Here are the calculated work function and mean nearest-neighbour distance for 14 films with (001) faces, obtained with r2SCAN in the unnamed plane-wave code.

```
crystal        crystal structure                     film  work function (eV)  mean nearest-neighbour distance (Å)
La(001)                      fcc                   12.8 Å                2.73                                 3.60
CaRu4Sn6(001)              I-42m                    4.9 Å                4.53                                 2.77
InP(001)               rock salt                   16.4 Å                4.72                                 2.71
ThGe2(001)                  Cmcm                    6.0 Å                3.55                                 2.70
Nb2Mo3(001)                 C2/m                   13.7 Å                3.75                                 2.66
Al3Cu2Au(001)                  –  13 Å, Au at the surface                4.78                                 2.52
TiSi(001)                   Pnma                    5.0 Å                4.34                                 2.46
Fe(001)                      fcc                    3.4 Å                4.98                                 2.41
CoNi3Si4(001)                  –  11 Å, Co at the surface                4.58                                 2.25
Sr2VO4(001)               I4/mmm                   12.6 Å                2.01                                 2.11
ZrTi4N5(001)                I4/m                    4.3 Å                2.41                                 2.08
Co2MoB4(001)                Immm                   12.3 Å                5.06                                 1.92
CsSeO4(001)             I4_1/amd                   14.6 Å                7.66                                 1.89
Ti2AlO5(001)                Cmcm                   14.5 Å                3.17                                 1.86
```

In this table the work function and the mean nearest-neighbour distance show no clear relation.